Point defects in crystals that contain oxygen: maximum atomic spin moment, distance to the site's neighbours, change in volume per atom and gap between filled and empty levels from calculations

Each row is one of 9 point defects in crystals that contain oxygen, and the columns give the maximum atomic spin moment, distance to the site's neighbours, change in volume per atom and gap between filled and empty levels. The numbers are calculated, using r2SCAN as implemented in the unnamed plane-wave code.

```json
[
  {"crystal": "Na3VO4", "crystal structure": "I-42m", "defect": "Mo-doped, +2.4% biaxial strain in the (001) plane, cell of 32 atoms", "max. spin moment of an atom (μB)": 0.366, "mean distance to neighbours (Å)": 1.83, "change in volume (%)": -0.1, "gap between filled and empty levels (eV)": 0.73},
  {"crystal": "LuVO4", "crystal structure": "I4_1/amd", "defect": "12.5% P", "max. spin moment of an atom (μB)": 0.391, "mean distance to neighbours (Å)": 2.18, "change in volume (%)": 13.6, "gap between filled and empty levels (eV)": 0.70},
  {"crystal": "TaNbV2O10", "crystal structure": "Pm", "defect": "5% N", "max. spin moment of an atom (μB)": 0.529, "mean distance to neighbours (Å)": 1.67, "change in volume (%)": 0.2, "gap between filled and empty levels (eV)": 0.56},
  {"crystal": "PbO2", "crystal structure": "Pa-3", "defect": "Ga-doped, cell of 24 atoms", "max. spin moment of an atom (μB)": 0.145, "mean distance to neighbours (Å)": 2.04, "change in volume (%)": -3.3, "gap between filled and empty levels (eV)": 0.00},
  {"crystal": "TiO2", "crystal structure": "Pbcn", "defect": "12.5% Ga", "max. spin moment of an atom (μB)": 0.235, "mean distance to neighbours (Å)": 1.98, "change in volume (%)": 0.2, "gap between filled and empty levels (eV)": 0.00},
  {"crystal": "Li2MgMn3O8", "crystal structure": "R-3m", "defect": "Fe-doped, cell of 28 atoms", "max. spin moment of an atom (μB)": 3.168, "mean distance to neighbours (Å)": 1.94, "change in volume (%)": 0.4, "gap between filled and empty levels (eV)": 0.74},
  {"crystal": "HfO2", "crystal structure": "Pca2_1", "defect": "25% Y", "max. spin moment of an atom (μB)": 0.276, "mean distance to neighbours (Å)": 2.30, "change in volume (%)": 5.3, "gap between filled and empty levels (eV)": 0.00},
  {"crystal": "Ba3ZnN2O", "crystal structure": "P4/mmm", "defect": "Ge-doped, cell of 28 atoms", "max. spin moment of an atom (μB)": 0.165, "mean distance to neighbours (Å)": 2.20, "change in volume (%)": 5.1, "gap between filled and empty levels (eV)": 0.00},
  {"crystal": "SiO2", "crystal structure": "P3_221", "defect": "4.17% Li", "max. spin moment of an atom (μB)": 0.672, "mean distance to neighbours (Å)": 1.84, "change in volume (%)": 0.6, "gap between filled and empty levels (eV)": 0.48}
]
```

If you scan the maximum atomic spin moment column, the top value belongs to Fe-doped Li2MgMn3O8 with 3.168 μB and the bottom value to Ga-doped PbO2 with 0.145 μB. The gap between filled and empty levels and the maximum atomic spin moment mostly go up together here. Where the gap between filled and empty levels is larger, the maximum atomic spin moment is usually larger too. Mo-doped Na3VO4 and SiO2 with 4.17% Li go against the trend. Mo-doped Na3VO4 has the larger gap between filled and empty levels of the two (0.73 eV versus 0.48 eV), but its maximum atomic spin moment of 0.366 μB is smaller than the 0.672 μB we get for SiO2 with 4.17% Li. Mo-doped Na3VO4 (0.73 eV) and Fe-doped Li2MgMn3O8 (0.74 eV) are close in gap between filled and empty levels. In maximum atomic spin moment they are clearly apart, at 0.366 μB and 3.168 μB.